Table of minimum optical phonon frequency, electronic permittivity and formation energy for crystals that contain oxygen

Below are 8 crystals that contain oxygen with their minimum optical phonon frequency, electronic permittivity and formation energy. Each value was calculated in the unnamed plane-wave code with r2SCAN.

```
crystal  structure  min. optical phonon at Γ (cm⁻¹)  electronic relative permittivity  formation energy (eV/atom)
Hf3SnO8      P-43m                            111.9                               4.7                      -3.253
TeO3          R-3c                            226.5                               4.5                      -0.932
TiSi3O8       C2/m                            144.0                               4.2                      -2.926
AlAgO2        P3m1                            -41.2                               5.0                      -2.121
ZrO2      P4_2/nmc                            102.9                               5.1                      -3.721
CsYO2     P6_3/mmc                            -76.0                               3.6                      -2.678
V2MoO8        Cmm2                           -134.3                               5.6                      -2.286
ZrHfO4       I-4m2                            131.1                               4.0                      -3.734
```

The electronic permittivity does not follow the formation energy in any clear way in these data. ZrO2 and ZrHfO4 are close in formation energy, with -3.721 eV/atom and -3.734 eV/atom. Still, their values of electronic permittivity are far apart, 5.1 and 4.0.

Negative entries in the phonon table mark imaginary frequencies. A structure with an imaginary frequency is not stable in the form given here.